**Computed shear modulus, lattice parameter a, Debye temperature and bulk modulus of crystals with the cubic perovskite structure**

For 12 crystals with the cubic perovskite structure, PET-OMat-S calculations in UPET 0.3.1 yield the shear modulus, lattice parameter a, Debye temperature and bulk modulus shown in the table.

\begin{tabular}{lrrrr}
\hline
crystal & shear modulus (GPa) & a (Å) & elastic Debye temperature (K) & bulk modulus (GPa) \\
\hline
BaTaO3 & 83.2 & 4.13 & 427 & 174 \\
CsCdBr3 & 11.5 & 5.62 & 161 & 25 \\
BaRuO3 & 70.4 & 4.05 & 440 & 151 \\
HfPbO3 & 87.4 & 4.15 & 403 & 166 \\
NdNiO3 & 93.2 & 3.82 & 523 & 163 \\
TaAgO3 & 82.9 & 4.00 & 439 & 202 \\
CsPbBr3 & 8.0 & 6.01 & 127 & 18 \\
CsPbCl3 & 9.4 & 5.73 & 153 & 22 \\
KVH3 & 33.8 & 3.92 & 521 & 48 \\
BaTiO3 & 104.0 & 4.03 & 587 & 160 \\
CsPbI3 & 6.5 & 6.40 & 106 & 15 \\
LaTlO3 & 38.6 & 4.30 & 290 & 127 \\
\hline
\end{tabular}

In general, where the shear modulus is higher, the bulk modulus is higher too. BaTiO3 and TaAgO3 go the other way. BaTiO3 has the higher shear modulus, 104.0 GPa against 82.9 GPa, and still its bulk modulus is lower, 160 GPa against 202 GPa. Down the group, the shear modulus drops steadily: CsPbCl3 9.4 GPa, CsPbBr3 8.0 GPa, CsPbI3 6.5 GPa.